**Calculated basal-plane lattice thermal conductivity at 300 K, band gap and phonon-limited electron mobility at 300 K of crystals of three elements**

We calculated the basal-plane lattice thermal conductivity at 300 K, band gap and phonon-limited electron mobility at 300 K of 8 crystals of three elements with r2SCAN, using VASP, and collected the results in the table below. Mobilities combine HSE06 bands (VASP) with GGA electron–phonon couplings (Quantum ESPRESSO).

| crystal | structure | basal-plane lattice thermal conductivity at 300 K (W/(m K)) | band gap (eV) | electron mobility at 300 K (cm²/(V s)) |
|---|---|---|---|---|
| Sr2CaS3 | P-3m1 | 8.0 | 2.8 | 58 |
| MgZn2O3 | P-3m1 | 9.6 | 2.6 | 267 |
| Cd2TeSe | P-4m2 | 4.9 | 0.9 | 967 |
| MgCdSe2 | P-4m2 | 8.7 | 2.0 | 380 |
| Sr2CaTe3 | P-3m1 | 5.6 | 2.1 | 70 |
| Al2CO | I-42d | 40.1 | 2.3 | 380 |
| MgZrN2 | R-3m | 18.8 | 1.4 | 278 |
| Sr2CaSe3 | P-3m1 | 8.2 | 2.6 | 55 |

We see no clear link between the phonon-limited electron mobility at 300 K and the basal-plane lattice thermal conductivity at 300 K for these crystals. We can follow one group of the periodic table in the series Sr2CaS3 8.0 W/(m K), Sr2CaSe3 8.2 W/(m K), Sr2CaTe3 5.6 W/(m K). The basal-plane lattice thermal conductivity at 300 K shows no steady trend along it.